For 10 point defects in crystals that contain silicon I computed the outward shift of the neighbours and density of states near the Fermi level with r2SCAN in the unnamed plane-wave code, and the results are collected in the table below.

```
crystal	crystal structure	defect	mean outward shift of neighbours (Å)	DOS within 0.4 eV of the Fermi level (states/eV per atom)
HfTi7Si8	Pm	Si vacancy (site 3 of 8), cell of 31 atoms	-0.015	0.488
TiNbSiGe	Cm	Ti vacancy, cell of 31 atoms	-0.076	0.465
ZrTaIr2Si2	Pmn2_1	Ir-on-Zr antisite, cell of 24 atoms	-0.037	0.430
ThPt2Si2	P4/nmm	Th-on-Pt antisite (4-fold site), cell of 30 atoms	0.303	0.343
TiReSi	P-62m	Re-on-Si antisite (6-fold site), cell of 27 atoms	0.079	0.341
W4Si7Ge	Amm2	Si vacancy (site 4 of 5), cell of 35 atoms	-0.029	0.287
Pt2Si3	P6_3/mmc	Si-on-Pt antisite, cell of 30 atoms	0.050	0.261
Pt2SiGe	Pmc2_1	Si-on-Ge antisite, cell of 32 atoms	-0.050	0.249
ZrSi2	Cmcm	Zr vacancy, cell of 53 atoms	-0.122	0.202
CaMgSi2Ge2	R3m	Ge-on-Si antisite (site 1 of 2), cell of 24 atoms	0.028	0.167
```

The outward shift of the neighbours does not follow the density of states near the Fermi level in any clear way in this set. Of all the entries, the Si vacancy in HfTi7Si8 shows the highest density of states near the Fermi level (0.488 states/eV per atom) and the Ge-on-Si antisite in CaMgSi2Ge2 the lowest (0.167 states/eV per atom).